Crystals that contain iron: density and volume per atom

Here are calculated values for 9 crystals that contain iron, covering density and volume per atom, obtained with PET-OMAD-S using UPET. The mean atomic mass is included for reference and follows from the formula, not from any calculation.

```
crystal     structure  density (g/cm³)  volume per atom (Å³)  mean atomic mass (u)
VAlFe2        Heusler            7.021                 11.21                    47
Ti2FeRuO6          R3            6.042                  9.58                    35
FeCoAs2        Pmn2_1            8.519                 12.89                    66
FeAsS          P2_1/c            6.481                 13.91                    54
La2TiFeS6       Fm-3m            5.030                 18.95                    57
FeW2B2           Immm           14.602                 10.12                    89
FeTe2            Pa-3            8.646                 19.91                   104
Nb2Fe2SbAs      P-4m2            8.517                 16.06                    82
FeP2             Pnnm            5.300                 12.30                    39
```

There is a general tendency for the mean atomic mass to be higher where the density is higher, with some exceptions. The trend breaks for VAlFe2 relative to La2TiFeS6, where a higher density (7.021 g/cm³ rather than 5.030 g/cm³) comes with a mean atomic mass that is lower, namely 47 u rather than 57 u. Compared with VAlFe2, the crystal La2TiFeS6 has heavier atoms, yet it is less dense. This comes down to volume: La2TiFeS6 has 18.95 Å³ per atom and VAlFe2 has 11.21 Å³, and because density is mean atomic mass divided by volume per atom, the larger volume more than makes up for the heavier atoms.